# Mean nearest-neighbour distance, minimum direct gap, formation energy and effective electron mass for a set of crystals that contain gallium

The mean nearest-neighbour distance, minimum direct gap, formation energy and effective electron mass in the following table were computed in VASP 6.6.1 with PBEsol, for 14 crystals that contain gallium.

```
crystal,structure,mean nearest-neighbour distance (Å),minimum direct gap (eV),formation energy (eV/atom),electron mass (mₑ)
Ga3In3AsP5,P3m1,2.418,0.578,-0.264,0.1
Al2Ga6As7P,P3m1,2.434,0.623,-0.341,0.1
GaAlAs2,Pm,2.452,0.878,-0.363,0.1
Al2Ga2As3P,Cm,2.411,0.993,-0.392,0.1
Y2AlGaP4,Cm,2.447,1.054,-0.614,0.2
Sc2Al2GaP5,Imm2,2.401,1.063,-0.636,0.8
Zn4AlGaO7,P6_3/mmc,1.939,1.126,-1.870,0.2
ScGaAsP,R3m,2.436,1.177,-0.553,0.5
V2AlGaO8,P-1,1.798,1.906,-2.424,2.3
Ga2BiSe4,P4/nnc,2.501,1.925,-0.518,0.3
Al2GaInO6,P-6m2,1.975,2.034,-2.115,0.3
YAl6GaN8,C2/m,1.993,2.750,-1.150,0.5
BaGaBH2O3,P6_3/m,1.660,3.837,-1.779,0.6
LuAl2GaO6,R3,1.924,4.012,-2.946,0.4
```

The smallest mean nearest-neighbour distance belongs to BaGaBH2O3, at 1.660 Å. The largest belongs to Ga2BiSe4, at 2.501 Å. Crystals with a higher formation energy mostly have a larger mean nearest-neighbour distance as well. This does not hold for Ga3In3AsP5 and Ga2BiSe4. Although Ga3In3AsP5 has a higher formation energy, -0.264 eV/atom against -0.518 eV/atom, its mean nearest-neighbour distance of 2.418 Å is smaller than the 2.501 Å of Ga2BiSe4. A further case is Al2Ga2As3P compared with Y2AlGaP4. Their formation energy values are -0.392 eV/atom and -0.614 eV/atom, so the higher formation energy belongs to Al2Ga2As3P, while their mean nearest-neighbour distance values are 2.411 Å and 2.447 Å, which means the mean nearest-neighbour distance of Al2Ga2As3P is smaller.